Computed values for crystals that contain boron: density and formation energy

The table covers 19 crystals that contain boron. Its columns give the density and formation energy, as calculated with PBE in VASP 6.6.1. Volumes calculated with PBE are usually slightly larger than measured, so the densities come out slightly too low.

| crystal | structure | density (g/cm³) | formation energy (eV/atom) |
|---|---|---|---|
| AlBN2 | P-6m2 | 2.67 | -0.447 |
| Al4B4P3N5 | Pm | 3.23 | -0.481 |
| Sc4BN5 | C2/m | 4.08 | -1.117 |
| B4AsN3 | Cm | 4.27 | -0.305 |
| B3SbP2 | P3m1 | 4.31 | -0.005 |
| Al2BSb2As | P3m1 | 4.40 | 0.045 |
| ScBSe3 | I-4m2 | 4.68 | -0.650 |
| ZrCdB2O6 | R-3 | 4.70 | -2.491 |
| Al2RuB6 | R-3m | 4.71 | -0.015 |
| B2SbP | P3m1 | 4.83 | 0.154 |
| GaCuBTe4 | I-4 | 5.84 | -0.013 |
| InB6Sb7 | R3m | 5.85 | 0.383 |
| Mn4AlGaB4 | C2/m | 6.52 | -0.399 |
| ZrNb3B8 | P6/mmm | 6.64 | -0.802 |
| CrFeB | Fmmm | 7.28 | -0.316 |
| TaAlB4 | Pmmm | 7.84 | -0.299 |
| Pd5B | I4/mmm | 10.52 | -0.080 |
| ReMoB2 | I4_1md | 12.26 | -0.284 |
| Ir2MoB4 | Immm | 12.83 | -0.195 |

- Of the crystals in the table, InB6Sb7 has the highest formation energy, at 0.383 eV/atom. ZrCdB2O6 has the lowest, at -2.491 eV/atom.
- No clear link between the density and the formation energy appears in these data.
- The 4 crystals that contain antimony have a mean formation energy of 0.144 eV/atom. The others have a mean of -0.526 eV/atom.
- With a density of 4.70 g/cm³, ZrCdB2O6 is close to Al2RuB6 at 4.71 g/cm³. Yet the formation energy of ZrCdB2O6 is -2.491 eV/atom, against -0.015 eV/atom for Al2RuB6.